## Ionisation energy and electron affinity of sheets that contain molybdenum

We look at 6 sheets that contain molybdenum. The table gives their ionisation energy and electron affinity. The values were calculated in GPAW with PBE. The crystal structures were relaxed beforehand with rev-vdW-DF2.

| crystal | form | ionisation energy (eV) | electron affinity (eV) |
|---|---|---|---|
| MoTe2 | 2 layers | 4.777 | 3.8 |
| WMoTe4 | single layer | 4.772 | 3.7 |
| WMoO6 | 2 layers | 8.130 | 7.0 |
| MoO3 | single layer | 8.449 | 6.8 |
| MoSe2 | single layer | 5.301 | 3.8 |
| MoS2 | single layer | 5.937 | 4.2 |

Sort the crystals by ionisation energy. The electron affinity then mostly grows as well. So a higher ionisation energy tends to mean a larger electron affinity. MoO3 has a higher ionisation energy than WMoO6 (8.449 eV against 8.130 eV). Yet its electron affinity is smaller: 6.8 eV against 7.0 eV. The electron affinity ranges from 3.7 eV for WMoTe4 to 7.0 eV for WMoO6.